The band gaps given here for 8 crystals of space group P3m1 are results of PW91 calculations run in GPAW. The crystal structures had been relaxed beforehand with a different method, PBE. The mean atomic mass column is derived from the formula, not from the calculations.

| crystal | band gap (eV) | mean atomic mass (u) |
|---|---|---|
| Ga6AsP5 | 0.956 | 54 |
| ScCuS2 | 0.872 | 43 |
| TaVC | 0.000 | 81 |
| YAlIn2N4 | 0.749 | 50 |
| Zn3Be2Hg3S8 | 0.276 | 67 |
| K2Ge2SbP | 0.000 | 63 |
| Zn2Hg2SeS3 | 0.000 | 88 |
| Zn3Cd2Hg3S8 | 0.254 | 80 |

As a tendency, the band gap and the mean atomic mass move in opposite directions. An exception appears when Zn3Cd2Hg3S8 is compared with K2Ge2SbP. With a band gap of 0.254 eV against 0.000 eV, Zn3Cd2Hg3S8 has the larger band gap, while its mean atomic mass (80 u) is higher than that of K2Ge2SbP (63 u).